# Table of volume per atom and band gap for crystals that contain bismuth

Using SIESTA 5.4.2 with PBEsol+D3(BJ), the volume per atom and band gap were calculated for 9 crystals that contain bismuth. The table shows the results.

```
crystal    structure  volume per atom (Å³)  band gap (eV)
Cs2NaBiF6      Fm-3m                 18.40           4.98
Cs2AgBiF6      Fm-3m                 19.64           2.49
Cs2InBiF6      Fm-3m                 21.75           1.58
SrBi2O6        P-31m                 16.01           0.92
CaBiS2F       P4/nmm                 20.57           0.78
SrBiS2F       P4/nmm                 21.88           0.78
Ca4Bi2S       I4/mmm                 29.62           0.62
Bi2S3           R-3m                 24.24           0.26
BiSbTe2Se       C2/m                 29.95           0.00
```

A larger band gap mostly goes with a smaller volume per atom in this table. Cs2AgBiF6 goes against this tendency. Its band gap is larger than that of SrBi2O6 (2.49 eV against 0.92 eV), yet its volume per atom, 19.64 Å³, is larger than the 16.01 Å³ of SrBi2O6.

For the 5 crystals that contain fluorine, the volume per atom averages 20.45 Å³. The other crystals average 24.95 Å³. Looking at the volume per atom column, the largest value belongs to BiSbTe2Se (29.95 Å³) and the smallest to SrBi2O6 (16.01 Å³).